We calculate the density and effective electron mass of 8 crystals of space group Cm that contain oxygen with PBE, using VASP 6.6.1, and collect the results in the table below. Note the difference in origin: the calculations give the other values, while the formula gives the mean atomic mass.

| crystal | density (g/cm³) | mean atomic mass (u) | electron mass (mₑ) |
|---|---|---|---|
| Zn5CdO6 | 5.649 | 44.61 | 0.093 |
| Mg2In2CdSiO8 | 5.233 | 39.05 | 0.265 |
| Nb2O5 | 4.803 | 37.97 | 2.500 |
| Y2SiGeO7 | 4.245 | 35.50 | 0.485 |
| AlGa3O6 | 5.204 | 33.21 | 0.263 |
| Zr2Si2SO7 | 4.159 | 31.89 | 1.946 |
| Mg2SiSnO6 | 4.339 | 29.14 | 0.333 |
| Al3GaO6 | 4.083 | 24.67 | 0.347 |

You can see a tendency for the density to be higher where the mean atomic mass is higher. Nb2O5 does not fit this tendency: its mean atomic mass is higher than that of AlGa3O6 (37.97 u against 33.21 u), yet its density is lower, 4.803 g/cm³ against 5.204 g/cm³.

Nb2O5 has the heavier atoms but a lower density than AlGa3O6. The reason is the volume per atom, which is 13.13 Å³ for Nb2O5 and 10.60 Å³ for AlGa3O6. The density is highest for Zn5CdO6, at 5.649 g/cm³, and lowest for Al3GaO6, at 4.083 g/cm³.